Values of effective hole mass and effective electron mass were calculated for 13 crystals that contain tin using TASK in GPAW and are tabulated here. All structures had previously been relaxed with r2SCAN.

| crystal | structure | hole mass (mₑ) | electron mass (mₑ) |
|---|---|---|---|
| Zn2GeSnO6 | R3 | 2.81 | 0.263 |
| SiGeSn2O8 | Cmm2 | 1.44 | 0.298 |
| TiGeSn2O8 | Cmm2 | 1.43 | 1.175 |
| SiGe2SnO8 | P-1 | 1.41 | 0.318 |
| Si3SnO8 | C2/m | 1.32 | 0.465 |
| SnSiO4 | P2_1/c | 1.26 | 0.363 |
| MgAg2SnS4 | I-42m | 0.64 | 0.315 |
| Ge5SnTeSe5 | P3m1 | 0.61 | 0.228 |
| MgAg2SnSe4 | I-42m | 0.41 | 0.202 |
| In2CdSnP4 | I-42m | 0.24 | 0.112 |
| In2CdSnAs2P2 | Fmm2 | 0.19 | 0.070 |
| ZnCdSn2As4 | I-4 | 0.09 | 0.039 |
| In2CdSnAs4 | I-42m | 0.08 | 0.033 |

Ranked by effective electron mass, the crystals largely follow the same ranking in effective hole mass, but the match is not exact. One exception is Si3SnO8 compared with Zn2GeSnO6. Its effective electron mass of 0.465 mₑ exceeds the 0.263 mₑ of Zn2GeSnO6, while its effective hole mass of 1.32 mₑ is smaller than the 2.81 mₑ of Zn2GeSnO6.

Splitting the table, the 6 crystals that contain oxygen give a mean effective hole mass of 1.61 mₑ and the others a mean of 0.32 mₑ. The effective hole mass ranges from 0.08 mₑ for In2CdSnAs4 to 2.81 mₑ for Zn2GeSnO6.

Whether each of these crystals can actually be made is not shown by such calculations, and some exist only on paper.